Calculated values only: density, formation energy and volume per atom of 16 crystals of three elements, obtained with VASP at the BEEF-vdW level. Unlike the other columns, the mean atomic mass needs no calculation, only the formula.

| crystal | structure | density (g/cm³) | formation energy (eV/atom) | mean atomic mass (u) | volume per atom (Å³) |
|---|---|---|---|---|---|
| SrSiO3 | cubic perovskite | 5.36 | -2.750 | 32.74 | 10.138 |
| Zr2Hf2C | P4/mmm | 9.46 | -0.279 | 110.29 | 19.357 |
| InCuPd2 | Heusler | 10.02 | -0.378 | 97.80 | 16.202 |
| FeCo2Pb | Heusler | 10.87 | 0.339 | 95.23 | 14.544 |
| Zr3Te5Se | R3 | 5.76 | -0.945 | 110.07 | 31.729 |
| ZrTa8Nb | P-1 | 14.44 | 0.053 | 163.17 | 18.765 |
| HfTiO | P2/m | 9.55 | -1.736 | 80.79 | 14.042 |
| AlCuW | Imma | 11.07 | -0.073 | 91.46 | 13.713 |
| Ti3Te5Se | R3 | 5.68 | -0.744 | 95.62 | 27.953 |
| PbSeS | Ima2 | 6.60 | -0.363 | 106.08 | 26.695 |
| Fe2CoPb | F-43m | 10.80 | 0.380 | 94.46 | 14.519 |
| Al4CuRh | C2/m | 5.24 | -0.411 | 45.73 | 14.493 |
| LuNbO4 | I4_1/a | 7.40 | -3.211 | 55.31 | 12.412 |
| AlNi5As | P4/mmm | 7.55 | -0.365 | 56.48 | 12.421 |
| VInO4 | P2/c | 5.51 | -2.005 | 38.29 | 11.533 |
| TaVO5 | P-1 | 6.35 | -2.535 | 44.56 | 11.645 |

In general, mean atomic mass and volume per atom go up together here, with a few departures. ZrTa8Nb and Ti3Te5Se go against this: ZrTa8Nb has the higher mean atomic mass (163.17 u against 95.62 u), yet its volume per atom is smaller, 18.765 Å³ against 27.953 Å³. The volume per atom ranges from 10.138 Å³ for SrSiO3 to 31.729 Å³ for Zr3Te5Se. For Zr2Hf2C the mean atomic mass is 110.29 u and for Zr3Te5Se it is 110.07 u, nearly equal. The volume per atom, however, is 19.357 Å³ for Zr2Hf2C and 31.729 Å³ for Zr3Te5Se. Splitting the table, the 3 crystals that contain selenium give a mean volume per atom of 28.792 Å³, and the remaining ones 14.137 Å³.